The table below lists the elastic constant C44, bulk modulus and volume per atom of 10 crystals of space group P4/mmm, calculated with r2SCAN in the unnamed code.

```
crystal,C44 (GPa),bulk modulus (GPa),volume per atom (Å³)
TiGa,116.7,127.10,15.443
Ta2IrW,96.0,274.11,16.463
TiTaW2,66.8,228.87,16.373
TaVW2,57.3,254.87,15.691
HfTaC2,201.2,292.08,11.714
WMoO6,71.8,243.28,13.643
HfTaNb2C4,188.1,302.55,11.477
TiSF2,37.7,104.81,17.491
KNaTa2O6,90.1,210.74,12.485
Al5RhW2,103.4,176.96,14.816
```

The largest volume per atom belongs to TiSF2, at 17.491 Å³. The smallest belongs to HfTaNb2C4, at 11.477 Å³. As a rule, the volume per atom tends to be smaller where the elastic constant C44 is higher. Compare TiGa and KNaTa2O6: TiGa has a higher elastic constant C44, 116.7 GPa against 90.1 GPa, and still its volume per atom of 15.443 Å³ is larger than the 12.485 Å³ of KNaTa2O6. A further exception is Ta2IrW compared with TaVW2. The elastic constant C44 of Ta2IrW is higher (96.0 GPa versus 57.3 GPa), while its volume per atom is larger (16.463 Å³ versus 15.691 Å³). The mean volume per atom is 16.436 Å³ among the 3 crystals that contain titanium and 13.756 Å³ among all others.